The table lists 8 sheets that contain tellurium with their effective electron mass and mean nearest-neighbour distance, calculated with PBEsol in VASP 6.6.1.

| crystal | electron mass (mₑ) | mean nearest-neighbour distance (Å) |
|---|---|---|
| CdMoTeO6 | 1.04 | 1.8696 |
| Mo4Te4SeS3 | 0.74 | 2.5146 |
| MoTeS | 0.64 | 2.5068 |
| InSiTe3 | 0.30 | 2.5687 |
| GaIn3Te4 | 0.18 | 2.7186 |
| Bi2Sb2Te3Se3 | 0.10 | 2.8903 |
| GeSnBi4Te8 | 0.10 | 3.0250 |
| SbAsTe2S | 0.09 | 2.7827 |

Crystals with a larger effective electron mass mostly have a smaller mean nearest-neighbour distance. GeSnBi4Te8 and SbAsTe2S run against this. GeSnBi4Te8 has the larger effective electron mass (0.10 mₑ against 0.09 mₑ), but its mean nearest-neighbour distance, 3.0250 Å, is larger than the 2.7827 Å of SbAsTe2S.